## Table of minimum direct gaps, crystals that contain germanium

This table holds calculated minimum direct gaps for 7 crystals that contain germanium. The method was HSE06@PBE, and the program was GPAW. Before these calculations, the geometries were relaxed with r2SCAN. Mean atomic mass is a property of the formula, not an output of the calculations.

| crystal | mean atomic mass (u) | minimum direct gap (eV) |
|---|---|---|
| SiGeO4 (Cc) | 27.45 | 6.644 |
| ZrGeO4 (R-3m) | 37.98 | 6.285 |
| Si3Ge3N8 (P-6) | 29.59 | 4.792 |
| SrAlGeH (P3m1) | 47.06 | 1.750 |
| TlGeI3 (R3m) | 131.54 | 1.300 |
| Si3Ge (P-4m2) | 39.22 | 1.200 |
| Ge2SnS3 (Cm) | 60.02 | 0.718 |

In most cases, where the mean atomic mass is higher, the minimum direct gap is smaller. Not all pairs follow the trend. ZrGeO4 has a higher mean atomic mass than Si3Ge3N8 (37.98 u vs. 29.59 u). Its minimum direct gap is larger, though: 6.285 eV vs. 4.792 eV. The minimum direct gap spans from 0.718 eV for Ge2SnS3 to 6.644 eV for SiGeO4.